We calculated the volume per atom, band gap and density of 8 crystals of space group Fd-3m that contain oxygen with LDA, using CP2K 2026.2. The results are listed below.

```
crystal   volume per atom (Å³)  band gap (eV)  density (g/cm³)
GeO2                      19.9          3.310             2.91
RbGaO2                    17.8          2.530             4.36
Zr2CO                     12.0          0.000             7.26
TiO2                      23.6          3.267             1.87
Sb2O3                     16.1          2.881             6.00
Bi2O3                     17.0          2.160             9.11
La2Ti2O7                  12.4          2.888             5.89
Ni3O4                      8.9          0.000             6.43
```

There is a tendency for the band gap to be smaller when the density is higher. Bi2O3 and Ni3O4 run counter to this tendency. The density of Bi2O3 (9.11 g/cm³) exceeds that of Ni3O4 (6.43 g/cm³), whereas the band gap of Bi2O3 (2.160 eV) is larger than that of Ni3O4 (0.000 eV).